Results for crystals that contain tin: mean nearest-neighbour distance and density

The table lists the mean nearest-neighbour distance and density of 13 crystals that contain tin, calculated with PBE in Quantum ESPRESSO.

```
crystal               mean nearest-neighbour distance (Å)  density (g/cm³)
Si6SnC (R3m)                                         2.18            3.263
Si2Sn (C2/m)                                         2.44            3.873
SiSn3 (P-4m2)                                        2.72            4.959
TiSnO4 (Pnc2)                                        1.93            5.557
Sn3PbS4 (R-3m)                                       2.93            5.630
SnAsF (half-Heusler)                                 2.70            5.842
PbSnS2 (Pmm2)                                        2.86            6.134
GeSn3O8 (Immm)                                       1.99            6.483
HfCd2SnO6 (P4/mmm)                                   2.19            7.569
HfCd2SnO6 (I4/m)                                     2.13            7.929
VCo2Sn (Heusler)                                     2.61            8.771
Ni3Sn2Bi2 (Cm)                                       2.65            9.889
Cd3Pt3SnSb (Pmm2)                                    2.72           11.239
```

Of all entries, Cd3Pt3SnSb has the highest density (11.239 g/cm³). The lowest belongs to Si6SnC (3.263 g/cm³). For these crystals, the density is not a useful indicator of the mean nearest-neighbour distance. With a density of 5.557 g/cm³ for TiSnO4 and 5.630 g/cm³ for Sn3PbS4, the two are almost equal in density. Their mean nearest-neighbour distance, at 1.93 Å and 2.93 Å, is not. The 3 crystals that contain silicon have a mean density of 4.032 g/cm³. The others average 7.504 g/cm³.

PBE tends to overestimate volumes slightly. The densities are therefore slightly too low.